### Values of density and volume per atom for crystals that contain selenium

We calculated density and volume per atom for 12 crystals that contain selenium. The method was LDA and the program was CP2K 2026.2. The results are collected in the table below. Keep in mind that the mean atomic mass is fixed by the formula. It is not an outcome of the calculations.

| crystal | mean atomic mass (u) | density (g/cm³) | volume per atom (Å³) |
|---|---|---|---|
| Mg3ZnSe4 (R-3m) | 57 | 4.810 | 19.60 |
| GaInSeS2 (Cmc2_1) | 66 | 4.839 | 22.48 |
| TiSiSe2 (Pmm2) | 58 | 5.087 | 19.09 |
| CrPSe3 (C2/m) | 64 | 5.141 | 20.67 |
| GeSnSeS (R3m) | 76 | 5.620 | 22.34 |
| Sn4SeS3 (Cmmm) | 81 | 5.688 | 23.72 |
| Cd4Te2SeS (Pm) | 102 | 5.714 | 29.64 |
| Zn2CdHgSe2S2 (Pm) | 83 | 6.000 | 23.03 |
| SbAsTe2Se (C2) | 106 | 6.266 | 28.14 |
| Sb3AsTe4Se2 (R3m) | 111 | 6.558 | 28.07 |
| GeBiSbSe4 (I-4m2) | 103 | 6.652 | 25.65 |
| Cd4SnSe5 (R-3m) | 96 | 7.091 | 22.56 |

Cd4SnSe5 has the highest density in the table, 7.091 g/cm³. At the other end, Mg3ZnSe4 has the lowest density, 4.810 g/cm³. On the whole, a higher density goes with a higher mean atomic mass in this table. A few crystals may not follow this. Cd4SnSe5 and SbAsTe2Se go against this tendency. Cd4SnSe5 has the higher density of the two (7.091 g/cm³ and 6.266 g/cm³), but its mean atomic mass of 96 u is lower than that of SbAsTe2Se, which is 106 u. The atoms of SbAsTe2Se are heavier than those of Cd4SnSe5, yet SbAsTe2Se is the less dense of the two. The reason is that they take up more room, 28.14 Å³ per atom against 22.56 Å³. Density is the mean atomic mass divided by the volume per atom, so the extra room more than makes up for the heavier atoms. It helps to look at a subset. Among the crystals, 3 contain antimony. Their mean density is 6.492 g/cm³, against 5.554 g/cm³ for the remaining ones.